Densities of states near the Fermi level for a set of crystals that contain titanium

We calculated the densities of states near the Fermi level of 10 crystals that contain titanium with HISS in the unnamed plane-wave code, and the table summarizes the results. Structural relaxation was done beforehand with r2SCAN. The mean atomic mass is included for reference. It is fixed by the formula, not computed.

| crystal | structure | mean atomic mass (u) | DOS within 0.2 eV of the Fermi level (states/eV per atom) |
|---|---|---|---|
| Ti2GaN | P6_3/mmc | 44.87 | 0.313 |
| TiVGe | P-62m | 57.15 | 0.467 |
| Ti2CN | Pmmn | 30.44 | 0.214 |
| Ti3Mo3Si4 | Amm2 | 54.38 | 0.461 |
| Ti3Sn | P6_3/mmc | 65.58 | 0.773 |
| Ti3W5 | Im-3m | 132.85 | 0.952 |
| Ti2SiN | P6_3/mmc | 34.46 | 0.262 |
| Ti3Nb3Si4 | Amm2 | 53.47 | 0.250 |
| Zr3Ti3SiGe2 | P-62m | 65.62 | 0.422 |
| Ti2Ta2VN5 | P-6m2 | 57.86 | 0.336 |

Ti3W5 has the highest density of states near the Fermi level in the table (0.952 states/eV per atom), and Ti2CN the lowest (0.214 states/eV per atom). The density of states near the Fermi level and the mean atomic mass tend to go together in this table: a higher density of states near the Fermi level usually comes with a higher mean atomic mass.

TiVGe and Zr3Ti3SiGe2 go against this trend. TiVGe has the higher density of states near the Fermi level of the two (0.467 states/eV per atom against 0.422 states/eV per atom), yet its mean atomic mass (57.15 u) is lower than that of Zr3Ti3SiGe2 (65.62 u). Ti3Mo3Si4 is a further exception. Its density of states near the Fermi level is higher than that of Ti2Ta2VN5 (0.461 states/eV per atom against 0.336 states/eV per atom), yet its mean atomic mass is lower than that of Ti2Ta2VN5 (54.38 u against 57.86 u). Of the crystals in the table, 4 contain nitrogen. Their mean density of states near the Fermi level is 0.281 states/eV per atom, while the others average 0.554 states/eV per atom.